Calculated values (PBE, VASP 6.6.1) of the maximum atomic spin moment and maximum gap near the Fermi level are listed for 11 point defects in crystals that contain hafnium. Before these calculations, the structures had been relaxed with PBEsol.

```
crystal     crystal structure                                          defect  max. spin moment of an atom (μB)  max. gap near the Fermi level (eV)
HfTiO4                 Pmn2_1                      Sb-doped, cell of 24 atoms                             0.229                                 2.0
HfSi2SnO8               I-4m2                       B-doped, cell of 36 atoms                             0.185                                 2.5
Hf2GeO6                  C222                       B-doped, cell of 36 atoms                             0.183                                 3.8
HfPbO3                   Pbam      Pb vacancy (8-fold site), cell of 39 atoms                             0.002                                 3.0
ZrHfO4                  P-4m2  6.25% N, −1% biaxial strain in the (001) plane                             0.415                                 3.3
ZrHf3O8                 P-42m      Hf vacancy (site 2 of 2), cell of 23 atoms                             0.560                                 3.2
ZrHfSi2O8               I-4m2                       B-doped, cell of 48 atoms                             0.174                                 4.5
ZrHf2Si3N8                 P1       N vacancy (site 8 of 8), cell of 27 atoms                             0.178                                 1.1
HfTi3O8                  Cmmm      Ti vacancy (site 1 of 2), cell of 23 atoms                             0.438                                 2.1
HfO2                   Pca2_1                      Nb-doped, cell of 24 atoms                             0.780                                 3.2
HfSeS                       –             Se vacancy, sheet, cell of 35 atoms                             0.000                                 1.0
```

No clear link between maximum gap near the Fermi level and maximum atomic spin moment is visible here. B-doped ZrHfSi2O8 has the largest maximum gap near the Fermi level in the table, 4.5 eV, and the Se vacancy in HfSeS the smallest, 1.0 eV.